Calculated band gap, ionisation energy and electron affinity of films that contain antimony

This table covers 10 films that contain antimony. For each, it gives the band gap, ionisation energy and electron affinity, calculated with LDA in CP2K. The structures come from an earlier relaxation with r2SCAN.

```json
[
  {"crystal": "Ga5Sb2As2P(11-20)", "crystal structure": "R3m", "film": "6.2 Å", "band gap (eV)": 0.229, "ionisation energy (eV)": 5.07, "electron affinity (eV)": 4.8},
  {"crystal": "GaIn2Sb3(010)", "crystal structure": "Imm2", "film": "13.5 Å", "band gap (eV)": 0.246, "ionisation energy (eV)": 4.58, "electron affinity (eV)": 4.3},
  {"crystal": "In3SbAsP(010)", "crystal structure": "Cm", "film": "6.5 Å", "band gap (eV)": 0.417, "ionisation energy (eV)": 5.06, "electron affinity (eV)": 4.6},
  {"crystal": "InSb(10-10)", "crystal structure": "wurtzite", "film": "8.0 Å", "band gap (eV)": 0.683, "ionisation energy (eV)": 4.78, "electron affinity (eV)": 4.1},
  {"crystal": "CdSiSbN(11-20)", "crystal structure": "P3m1", "film": "9.8 Å", "band gap (eV)": 0.733, "ionisation energy (eV)": 4.96, "electron affinity (eV)": 4.2},
  {"crystal": "Al2GaInSb4(010)", "crystal structure": "Cm", "film": "8.8 Å", "band gap (eV)": 0.766, "ionisation energy (eV)": 4.90, "electron affinity (eV)": 4.1},
  {"crystal": "Ga3In2SbAs4(11-20)", "crystal structure": "R3m", "film": "4.2 Å", "band gap (eV)": 1.386, "ionisation energy (eV)": 5.22, "electron affinity (eV)": 3.8},
  {"crystal": "BSbO4(110)", "crystal structure": "I4_1/amd", "film": "8.9 Å", "band gap (eV)": 1.447, "ionisation energy (eV)": 8.30, "electron affinity (eV)": 6.9},
  {"crystal": "NaSbO3(11-20)", "crystal structure": "R-3", "film": "8.0 Å", "band gap (eV)": 1.795, "ionisation energy (eV)": 7.01, "electron affinity (eV)": 5.2},
  {"crystal": "RbSbF6(11-20)", "crystal structure": "R-3", "film": "11.6 Å", "band gap (eV)": 5.000, "ionisation energy (eV)": 9.94, "electron affinity (eV)": 4.9}
]
```

The band gap largely follows the ionisation energy. Crystals with a higher ionisation energy mostly show a larger band gap. Ga5Sb2As2P(11-20) and InSb(10-10) go against this trend. The ionisation energy of Ga5Sb2As2P(11-20) is higher (5.07 eV against 4.78 eV). Yet its band gap is smaller: 0.229 eV against 0.683 eV. RbSbF6(11-20) has the largest band gap, 5.000 eV. Ga5Sb2As2P(11-20) has the smallest band gap, 0.229 eV.